This table holds the lattice parameter b, formation energy and volume per atom of 8 crystals of space group P2/m that contain selenium, calculated with PBE+D3(BJ) in GPAW 26.7.0.

| crystal | b (Å) | formation energy (eV/atom) | volume per atom (Å³) |
|---|---|---|---|
| TaSnSe2S2 | 3.55 | −0.682 | 22.767 |
| HfSnSe4 | 3.75 | −0.800 | 25.134 |
| HfMoSe4 | 3.48 | −0.822 | 21.163 |
| HfVSe4 | 3.54 | −0.957 | 21.458 |
| HfTaSe4 | 3.56 | −1.042 | 22.379 |
| HfNbSe4 | 3.55 | −1.049 | 22.180 |
| Zr3TaSe8 | 3.64 | −1.200 | 23.215 |
| HfSeS | 3.66 | −1.516 | 22.943 |

HfSnSe4 has the largest volume per atom in the table, 25.134 Å³, and HfMoSe4 has the smallest volume per atom, 21.163 Å³. As a rule in this table, a larger lattice parameter b goes together with a larger volume per atom.

HfTaSe4 and TaSnSe2S2 go against this. HfTaSe4 has the larger lattice parameter b of the two, 3.56 Å compared with 3.55 Å, but its volume per atom, 22.379 Å³, is smaller than the 22.767 Å³ of TaSnSe2S2. Down one group, with everything else fixed, the volume per atom goes up step by step: HfVSe4 21.458 Å³, HfNbSe4 22.180 Å³, HfTaSe4 22.379 Å³.